### A table of mean nearest-neighbour distance, density and minimum direct gap for crystals of space group Cm

Below are calculated values of the mean nearest-neighbour distance, density and minimum direct gap for 9 crystals of space group Cm, obtained with PBE+D3(BJ) in VASP.

```
crystal	mean nearest-neighbour distance (Å)	density (g/cm³)	minimum direct gap (eV)
W4TeS7	2.43	8.152	1.5
In2Sb2Te3Se3	2.83	6.397	0.3
Ga3InSe4	2.49	5.173	0.6
Hf2Se3S	2.60	7.341	0.4
PtSn2SeS5	2.48	5.777	1.2
MoTeSe	2.59	7.615	1.0
ZrSnSe3S	2.62	5.388	0.6
WMo2Se4S2	2.47	7.358	1.2
Ga4Te2SeS	2.47	5.069	0.5
```

- On the whole, crystals with a larger minimum direct gap tend to have a smaller mean nearest-neighbour distance, although the trend is not without exceptions.
- A counterexample is MoTeSe, whose minimum direct gap (1.0 eV) is larger than that of Ga4Te2SeS (0.5 eV) but whose mean nearest-neighbour distance (2.59 Å) is larger than the value for Ga4Te2SeS (2.47 Å).
- At one end of the range sits W4TeS7, whose minimum direct gap is 1.5 eV, and at the other end sits In2Sb2Te3Se3, with 0.3 eV.